## Densities of states near the Fermi level of crystals of three elements

For 10 crystals of three elements, the table gives the densities of states near the Fermi level as calculated with rev-vdW-DF2 in CP2K 2026.2. The calculations start from structures relaxed with PBE. Only the mean atomic mass derives from the formula itself, not from the calculations.

```
crystal   structure  DOS within 0.2 eV of the Fermi level (states/eV per atom)  mean atomic mass (u)
GaTl6Sb       P-6m2                                                      0.464                 177.2
CuAuSn2       P-3m1                                                      0.339                 124.5
Cd2SbI         R-3m                                                      0.306                 118.4
GaAg6Sb       P-6m2                                                      0.274                 104.8
ZnIr2Si2      P-3m1                                                      0.317                 101.2
Zn6GaSb       P-6m2                                                      0.372                  73.0
Ta2NbSi6       C222                                                      0.365                  69.3
LiGa2Pd     Heusler                                                      0.272                  63.2
Ti2SiGe3         C2                                                      0.368                  57.0
NbV3C4       P4/mmm                                                      0.552                  36.7
```

Knowing the mean atomic mass of a crystal here says little about its density of states near the Fermi level. NbV3C4 has the highest density of states near the Fermi level in the table (0.552 states/eV per atom), and LiGa2Pd has the lowest density of states near the Fermi level (0.272 states/eV per atom).